**Table of band gap on the k-point mesh, formation energy and lattice parameter a for crystals of space group Imma that contain fluorine**

The 20 crystals of space group Imma that contain fluorine in this table are compared by band gap on the k-point mesh, formation energy and lattice parameter a. The calculations used PBE+U and were run in VASP 6.6.1. A gap below 0.1 eV counts as zero.

| crystal | gap on the k-point mesh (eV) | formation energy (eV/atom) | a (Å) |
|---|---|---|---|
| CsCoCuF6 | 0.0 | -2.331 | 7.34 |
| CsTiFeF6 | 0.0 | -3.218 | 7.46 |
| Na2VMnF7 | 1.9 | -3.092 | 7.53 |
| Mn3TlF7 | 2.9 | -2.752 | 7.41 |
| CsAlCoF6 | 3.3 | -3.260 | 7.17 |
| Na2CrCuF7 | 0.0 | -2.728 | 7.24 |
| KCoPtF5 | 0.3 | -2.178 | 6.29 |
| AlFeAg2F7 | 1.2 | -2.569 | 7.33 |
| RbCrTlF6 | 0.0 | -2.744 | 7.59 |
| MnNiCu2F7 | 0.0 | -2.065 | 7.59 |
| K2AlCoF7 | 3.6 | -3.223 | 7.52 |
| CsCdFeF6 | 3.5 | -2.751 | 7.76 |
| KMgNiF6 | 2.2 | -2.850 | 7.15 |
| RbMgNiF6 | 2.1 | -2.867 | 7.20 |
| MnCoAg2F7 | 0.3 | -2.105 | 7.45 |
| RbAlCoF6 | 3.4 | -3.245 | 7.15 |
| NaFe2AgF7 | 1.4 | -2.465 | 7.32 |
| RbScMnF6 | 3.7 | -3.592 | 7.61 |
| KZnCrF6 | 3.2 | -2.937 | 7.25 |
| MnTl2NiF7 | 1.4 | -2.404 | 7.78 |

- Here the lattice parameter a and the formation energy do not vary together in any recognizable way.
- MnNiCu2F7 and RbScMnF6 have nearly the same lattice parameter a (7.59 Å and 7.61 Å) but clearly different formation energies (-2.065 eV/atom and -3.592 eV/atom).
- MnTl2NiF7 has the largest lattice parameter a in the table (7.78 Å). The smallest lattice parameter a is found for KCoPtF5 (6.29 Å).
- Of the crystals in the table, 4 contain potassium. Their mean lattice parameter a is 7.05 Å, against 7.43 Å for the remaining crystals.